**Minimum direct gap, electron affinity and ionisation energy of films with (110) faces**

The table below lists minimum direct gap, electron affinity and ionisation energy for 6 films with (110) faces, calculated with PBE+D3 in CP2K. Geometries come from an earlier relaxation with PBEsol.

| crystal | crystal structure | film | minimum direct gap (eV) | electron affinity (eV) | ionisation energy (eV) |
|---|---|---|---|---|---|
| KHS(110) | P2_1/m | 9.5 Å | 3.232 | 1.351 | 4.6 |
| MgZnO2(110) | P4/mmm | 4.2 Å | 2.707 | 3.410 | 4.7 |
| InCuSe2(110) | I-42d | 4.1 Å | 1.308 | 3.924 | 5.2 |
| Cs2RbI3(110) | I4/mmm | 15.1 Å | 3.807 | 1.434 | 5.2 |
| GaP(110) | zinc blende | 21.1 Å | 1.731 | 4.270 | 5.3 |
| Na2BrCl(110) | P4/mmm | 14.4 Å | 4.654 | 2.046 | 6.7 |

Electron affinity generally runs against minimum direct gap: crystals whose minimum direct gap is larger mostly have a smaller electron affinity. An exception: Na2BrCl(110) has a minimum direct gap of 4.654 eV against 3.232 eV for KHS(110), so the larger value, but an electron affinity of 2.046 eV against 1.351 eV, which is larger. At the top of the electron affinity range is GaP(110) with 4.270 eV. At the bottom is KHS(110) with 1.351 eV.